C-axis Drude plasma energy and volume per atom of crystals of space group I4mm that contain rhodium, calculated values

The table below lists the c-axis Drude plasma energy and volume per atom of 7 crystals of space group I4mm that contain rhodium. I calculated all values with PBEsol in VASP 6.6.1.

| crystal | c-axis Drude plasma energy (eV) | volume per atom (Å³) |
|---|---|---|
| LaRhPb3 | 3.10 | 26.903 |
| CdRhGe3 | 3.44 | 18.180 |
| LaRhSi3 | 3.77 | 17.605 |
| LaRhGe3 | 3.94 | 19.387 |
| LaGa3Rh | 3.95 | 19.292 |
| CoRhRu | 5.81 | 12.349 |
| NiRhRu | 5.86 | 12.500 |

I find the highest c-axis Drude plasma energy for NiRhRu (5.86 eV) and the lowest for LaRhPb3 (3.10 eV). In most cases, the crystal with the larger volume per atom has the lower c-axis Drude plasma energy. The tendency does not hold for LaRhGe3 and CdRhGe3: although the volume per atom of LaRhGe3 (19.387 Å³) is larger than that of CdRhGe3 (18.180 Å³), the c-axis Drude plasma energy of LaRhGe3 (3.94 eV) is higher than that of CdRhGe3 (3.44 eV). Of the crystals in the table, 4 contain lanthanum. Their mean c-axis Drude plasma energy is 3.69 eV, against 5.04 eV for the remaining ones.